## A table of volume per atom, band gap and density for crystals of space group R-3m that contain fluorine

The values in the table below are the volume per atom, band gap and density of 6 crystals of space group R-3m that contain fluorine, calculated with LDA using CP2K.

| crystal | volume per atom (Å³) | band gap (eV) | density (g/cm³) |
|---|---|---|---|
| Co2PF | 9.817 | 0.000 | 7.097 |
| CuBiF4 | 13.411 | 0.558 | 7.192 |
| CuSbF4 | 12.953 | 0.595 | 5.583 |
| CuAsF4 | 11.508 | 0.629 | 5.157 |
| AgHF2 | 13.262 | 0.989 | 4.598 |
| Cs2ZrZn3F12 | 16.044 | 3.632 | 4.492 |

The highest density belongs to CuBiF4 and the lowest density belongs to Cs2ZrZn3F12, with values of 7.192 g/cm³ and 4.492 g/cm³. The density and the band gap broadly run against each other here, so that a higher density usually comes with a smaller band gap. CuBiF4 and Co2PF go against the trend. With a density of 7.192 g/cm³, CuBiF4 lies above Co2PF at 7.097 g/cm³, while its band gap is larger, at 0.558 eV against 0.000 eV. Take CuAsF4 5.157 g/cm³, CuSbF4 5.583 g/cm³, CuBiF4 7.192 g/cm³, where one element moves down its group and the rest stay the same. The density goes up at every step.

As is usual for LDA, the volumes are likely slightly too small and the densities therefore slightly too high.